# Debye temperature, bulk modulus and density, computed for crystals that contain iridium

Listed are 11 crystals that contain iridium. For each, Debye temperature, bulk modulus and density were calculated with PET-OMat-S, using UPET.

```
crystal              elastic Debye temperature (K)  bulk modulus (GPa)  density (g/cm³)
Ti2TaIrO8 (Pmmm)                               531                 229              7.4
Ir3Ru2Si10 (I4/mmm)                            313                 180              7.5
Nb3Ir3Si2GeSn (Pm)                             234                 171             10.4
CoIrSiGe (Pmm2)                                364                 183             10.9
AlCoNiIr (Pmmm)                                371                 203             11.3
Ni3Ag4Ir (R3m)                                 285                 145             11.3
ThLa2Cd3Ir3 (Amm2)                             192                  95             11.3
PdIrGe2 (Pmc2_1)                               306                 147             11.3
CoIrRu (I4mm)                                  472                 247             14.9
CoIr2Ru3 (C2/m)                                481                 275             15.3
CuAg2Ir3 (P3m1)                                286                 188             15.7
```

- The largest value of bulk modulus belongs to CoIr2Ru3 (275 GPa), the smallest to ThLa2Cd3Ir3 (95 GPa).
- Crystals with a higher bulk modulus tend to have a higher Debye temperature.
- CuAg2Ir3 and Ir3Ru2Si10 do not follow this tendency. The bulk modulus of CuAg2Ir3 is higher (188 GPa vs. 180 GPa), yet its Debye temperature is lower than that of Ir3Ru2Si10 (286 K vs. 313 K).
- The 3 crystals that contain ruthenium have a mean bulk modulus of 234 GPa. For the others, the mean is 170 GPa.